Poisson's ratio, transverse speed of sound, shear modulus and elastic constant C44 for a set of crystals with the half-Heusler structure that contain antimony

The calculations used PBEsol in SIESTA and cover 6 crystals with the half-Heusler structure that contain antimony. For each, the table gives the Poisson's ratio, transverse speed of sound, shear modulus and elastic constant C44.

| crystal | Poisson's ratio | transverse speed of sound (km/s) | shear modulus (GPa) | C44 (GPa) |
|---|---|---|---|---|
| YNiSb | 0.2426 | 2.98 | 64 | 54.33 |
| LiZnSb | 0.2683 | 2.46 | 31 | 42.19 |
| TaFeSb | 0.2867 | 2.89 | 97 | 82.06 |
| YPdSb | 0.2894 | 2.54 | 49 | 52.02 |
| YPtSb | 0.2912 | 2.36 | 54 | 55.03 |
| MgAuSb | 0.3329 | 1.88 | 29 | 38.37 |

Across the table, the elastic constant C44 spans from 38.37 GPa for MgAuSb up to 82.06 GPa for TaFeSb. A higher shear modulus generally goes with a higher elastic constant C44, although not in every case.

A departure from this pattern appears for YNiSb and YPtSb. The shear modulus is higher for YNiSb (64 GPa) than for YPtSb (54 GPa), yet the elastic constant C44 is lower for YNiSb (54.33 GPa) than for YPtSb (55.03 GPa). The elastic constant C44 does not change in one direction along the series YNiSb 54.33 GPa, YPdSb 52.02 GPa, YPtSb 55.03 GPa, in which a single element moves down its group.